**Crystals that contain tantalum: density, formation energy and volume per atom**

For 17 crystals that contain tantalum the table gives density, formation energy and volume per atom. The numbers were calculated with PBE+D3(BJ), run in GPAW. No calculation is needed for the mean atomic mass, since the formula fixes it.

| crystal | density (g/cm³) | formation energy (eV/atom) | volume per atom (Å³) | mean atomic mass (u) |
|---|---|---|---|---|
| TaInGe2Te8 (Cm) | 7.178 | -0.131 | 28.18 | 121.82 |
| TaBiTe4 (P-6m2) | 8.853 | -0.098 | 28.15 | 150.05 |
| TaPtAs2I2 (Pm) | 8.661 | -0.237 | 24.91 | 129.95 |
| TaTeS (R3m) | 8.624 | -0.743 | 21.86 | 113.54 |
| TaReTe2S2 (P3m1) | 9.139 | -0.424 | 20.79 | 114.41 |
| Ta2Pt2Se7S (Pm) | 8.990 | -0.541 | 20.58 | 111.41 |
| TaMoSe4 (P-3m1) | 7.987 | -0.735 | 20.54 | 98.80 |
| Ta2Se3S (P3m1) | 8.609 | -0.889 | 20.28 | 105.15 |
| TaNb3Se4S4 (P3m1) | 6.275 | -1.009 | 19.93 | 75.32 |
| TaSeS (P-3m1) | 8.191 | -1.001 | 19.73 | 97.33 |
| TaWSe2S2 (P3m1) | 8.431 | -0.862 | 19.27 | 97.81 |
| TaNb3S8 (P2/m) | 5.239 | -1.152 | 18.92 | 59.68 |
| TaMo2SnS8 (P-6m2) | 5.529 | -0.798 | 18.72 | 62.34 |
| Ta2Mo2SeS7 (P3m1) | 6.465 | -1.030 | 18.35 | 71.43 |
| Ta2WS6 (Cm) | 7.507 | -1.104 | 18.14 | 82.01 |
| TaAlS4 (P-6m2) | 5.224 | -0.864 | 17.81 | 56.03 |
| TaAsF8 (Cmmm) | 4.417 | -2.532 | 15.33 | 40.79 |

Crystals with a higher mean atomic mass tend to have a higher density as well, though not in every case. TaInGe2Te8 breaks this: its mean atomic mass is higher than that of Ta2Se3S, 121.82 u against 105.15 u, yet its density is lower, 7.178 g/cm³ against 8.609 g/cm³. The volume per atom decides it here. For TaInGe2Te8 it is 28.18 Å³, for Ta2Se3S only 20.28 Å³. Since density is the mean atomic mass divided by that volume, TaInGe2Te8 ends up less dense even though its atoms are heavier. One limit of these calculations is that they do not show whether the crystals can be made. Some of them are purely on paper.